Results for crystals of space group Pm-3m: mean nearest-neighbour distances

Calculations with r2SCAN in VASP provided the mean nearest-neighbour distances of the 11 crystals of space group Pm-3m collected in the following table. Of the quantities listed, the mean atomic mass alone is taken from the formula and not from the calculations.

\begin{tabular}{lrr}
\hline
crystal & mean atomic mass (u) & mean nearest-neighbour distance (Å) \\
\hline
Pb4TeS3 & 131.6 & 3.065 \\
CdPb3Se4 & 131.2 & 3.035 \\
Ba3PbO & 127.0 & 2.993 \\
Ca3AsBr3 & 62.1 & 2.964 \\
Al4SbAs3 & 56.8 & 2.699 \\
Sc3InC & 52.3 & 2.464 \\
Sc3TlC & 70.3 & 2.460 \\
Sc3GaC & 43.3 & 2.423 \\
Co3NiSi8 & 38.3 & 2.301 \\
Sc3ZrN4 & 35.3 & 2.263 \\
Mg3SiO & 23.4 & 2.260 \\
\hline
\end{tabular}

The mean nearest-neighbour distance ranges from 2.260 Å for Mg3SiO to 3.065 Å for Pb4TeS3. The mean nearest-neighbour distance and the mean atomic mass vary largely in the same direction: a larger mean nearest-neighbour distance usually coincides with a higher mean atomic mass.

One deviation concerns Al4SbAs3 and Sc3TlC. The mean nearest-neighbour distance is larger for Al4SbAs3, at 2.699 Å against 2.460 Å, but the mean atomic mass of Al4SbAs3, 56.8 u, is lower than that of Sc3TlC, 70.3 u. Descending one group of the periodic table in a single element gives the series Sc3GaC 2.423 Å, Sc3InC 2.464 Å, Sc3TlC 2.460 Å, along which the mean nearest-neighbour distance shows no uniform trend. The crystals Ba3PbO and Ca3AsBr3 are almost equal in mean nearest-neighbour distance (2.993 Å and 2.964 Å) but distinctly different in mean atomic mass (127.0 u and 62.1 u).